### Computed change in volume per atom and distance to the site's neighbours for point defects in crystals that contain gold

For 7 point defects in crystals that contain gold, the table reports the change in volume per atom and distance to the site's neighbours as calculated with PET-OMat-S in UPET.

```
crystal,crystal structure,defect,change in volume (%),mean distance to neighbours (Å)
Co2AuSn,P-6m2,25% Pd,-1.1,2.599
Cu3Au,Cu3Au type,"Pd-doped, cell of 32 atoms",-0.6,2.640
CuAuSn2,P3m1,16.7% In,-0.5,2.786
AuPt3,Cmmm,4.17% Ag,0.4,2.854
Au,Cmcm,"3.12% Ag, +0.8% biaxial strain in the (11-20) plane",0.1,2.941
CuAuSnBi,Pmm2,12.5% Pb,0.7,2.976
Ta3Au,Pm-3n,"Nb-doped, cell of 32 atoms",0.0,3.045
```

Crystals with a larger distance to the site's neighbours tend to have a larger change in volume per atom as well, though not in every case. Compared with AuPt3 with 4.17% Ag, Nb-doped Ta3Au has a larger distance to the site's neighbours (3.045 Å against 2.854 Å) and still a change in volume per atom that is smaller (0.0 % against 0.4 %). CuAuSnBi with 12.5% Pb shows the largest change in volume per atom in the table, at 0.7 %, while Co2AuSn with 25% Pd shows the smallest change in volume per atom, at -1.1 %.